With PET-OMAD-S in UPET 0.3.1, the heat capacity at 300 K, elastic constant C11 and density were calculated for 13 crystals of space group R-3m. The table collects the results.

| crystal | isobaric heat capacity at 300 K (J/(K·mol of atoms)) | C11 (GPa) | density (g/cm³) |
|---|---|---|---|
| LuOF | 21.7 | 333.09 | 9.2 |
| YScIn2N4 | 20.9 | 331.05 | 6.9 |
| CoPdO2 | 17.9 | 325.81 | 8.1 |
| KYO2 | 22.0 | 197.45 | 4.2 |
| NaTlO2 | 22.8 | 160.02 | 8.0 |
| SiGe | 21.8 | 144.79 | 3.9 |
| CdPb3S4 | 25.2 | 84.82 | 7.4 |
| SnPbSe2 | 26.0 | 75.88 | 7.3 |
| TlSbTe2 | 25.8 | 62.66 | 7.5 |
| Bi4Te3 | 25.0 | 51.81 | 8.6 |
| BaZn | 25.3 | 45.35 | 5.3 |
| KLaTe2 | 25.2 | 40.44 | 4.8 |
| K4ZnP2 | 24.6 | 31.31 | 2.0 |

As a tendency, heat capacity at 300 K drops as elastic constant C11 grows. Entries with a higher elastic constant C11 generally show a lower heat capacity at 300 K. For SnPbSe2 and K4ZnP2 the tendency is reversed: elastic constant C11 75.88 GPa against 31.31 GPa, heat capacity at 300 K 26.0 J/(K·mol of atoms) against 24.6 J/(K·mol of atoms), so SnPbSe2 has the higher elastic constant C11 but the higher heat capacity at 300 K. With an elastic constant C11 of 62.66 GPa against 40.44 GPa for KLaTe2, TlSbTe2 has the higher elastic constant C11 of the two. Here too the tendency fails, since the heat capacity at 300 K of TlSbTe2 (25.8 J/(K·mol of atoms)) is higher than that of KLaTe2 (25.2 J/(K·mol of atoms)). The highest heat capacity at 300 K in the table belongs to SnPbSe2, at 26.0 J/(K·mol of atoms), and the lowest to CoPdO2, at 17.9 J/(K·mol of atoms). Of the entries, 4 contain oxygen. Their mean heat capacity at 300 K is 21.1 J/(K·mol of atoms), while the remaining crystals average 24.4 J/(K·mol of atoms).